**Computed formation energy and volume per atom for crystals of four elements**

For 13 crystals of four elements, the formation energy and volume per atom come from calculations with PBE in GPAW 26.7.0. The table collects them. The formula alone gives the mean atomic mass. No calculation was needed for it.

| crystal | formation energy (eV/atom) | volume per atom (Å³) | mean atomic mass (u) |
|---|---|---|---|
| CaZrAl2O6 (R32) | -3.0125 | 10.16 | 28 |
| SrY2SnO6 (R32) | -2.6481 | 15.48 | 48 |
| NbV2MoO8 (Cmmm) | -2.2754 | 10.93 | 35 |
| NaYSO (Pmm2) | -2.0877 | 23.21 | 40 |
| Na2TaZnO4 (P-6m2) | -1.7934 | 14.42 | 45 |
| BaPbSO2 (P4/mmm) | -1.2379 | 20.52 | 82 |
| LuYBiSb (R3m) | -0.9581 | 29.92 | 149 |
| MgSnTeSe (P4/mmm) | -0.6053 | 27.26 | 87 |
| Ni3Pt3Si2Ge (P-6) | -0.5373 | 13.30 | 99 |
| Cd3HgSe2S2 (P3m1) | -0.5365 | 27.99 | 95 |
| AlGa2InAs4 (Cm) | -0.3431 | 25.14 | 73 |
| LiAuSi2B2 (P-3m1) | 0.1874 | 13.51 | 47 |
| YFeNi4N8 (F-43m) | 0.3657 | 10.14 | 35 |

LuYBiSb has the largest volume per atom in the table, 29.92 Å³. YFeNi4N8 has the smallest, 10.14 Å³. The volume per atom and the mean atomic mass tend to rise together. A larger volume per atom usually comes with a higher mean atomic mass. NaYSO and Ni3Pt3Si2Ge break the tendency. With 23.21 Å³, NaYSO has a larger volume per atom than Ni3Pt3Si2Ge, which has 13.30 Å³. Yet the mean atomic mass of NaYSO, 40 u, is lower than that of Ni3Pt3Si2Ge, 99 u. The mean volume per atom is 23.91 Å³ for the 3 crystals that contain sulfur, and 17.03 Å³ for the others. With almost equal volumes per atom (13.30 Å³ and 13.51 Å³), Ni3Pt3Si2Ge and LiAuSi2B2 still differ clearly in mean atomic mass: 99 u against 47 u.